Crystals that contain sulfur: formation energy, mean nearest-neighbour distance and band gap

For 10 crystals that contain sulfur, VASP 6.6.1 calculations at the PBE level give the formation energy, mean nearest-neighbour distance and band gap shown below.

```
crystal             formation energy (eV/atom)  mean nearest-neighbour distance (Å)  band gap (eV)
Zn3Be3Se2S4 (Cm)                        -0.832                               2.1895           2.86
Nb2BiAsS4 (P-3m1)                       -0.744                               2.5390           0.00
Ge5Te3SeS (I4mm)                        -0.100                               2.6750           0.30
HgPb4S5 (I-4m2)                         -0.303                               2.7984           1.00
Hg4SeS3 (P3m1)                          -0.136                               2.6105           0.00
La2SO2 (P-3m1)                          -3.192                               2.5486           3.07
GeBi2Te2S2 (Imm2)                       -0.131                               2.6755           0.00
ZrSn3TeS7 (R3m)                         -0.562                               2.6288           0.22
Li3Bi2PS6 (P-3m1)                       -0.598                               2.6728           0.48
In8Te3Se2S3 (P4mm)                      -0.122                               3.0832           0.00
```

The highest formation energy belongs to Ge5Te3SeS (-0.100 eV/atom), the lowest to La2SO2 (-3.192 eV/atom). A larger mean nearest-neighbour distance tends to go with a higher formation energy. HgPb4S5 and Ge5Te3SeS break the pattern. The mean nearest-neighbour distance of HgPb4S5 is larger (2.7984 Å against 2.6750 Å), but its formation energy is lower (-0.303 eV/atom against -0.100 eV/atom). With almost equal mean nearest-neighbour distances, 2.5390 Å and 2.5486 Å, Nb2BiAsS4 and La2SO2 still differ clearly in formation energy: -0.744 eV/atom against -3.192 eV/atom.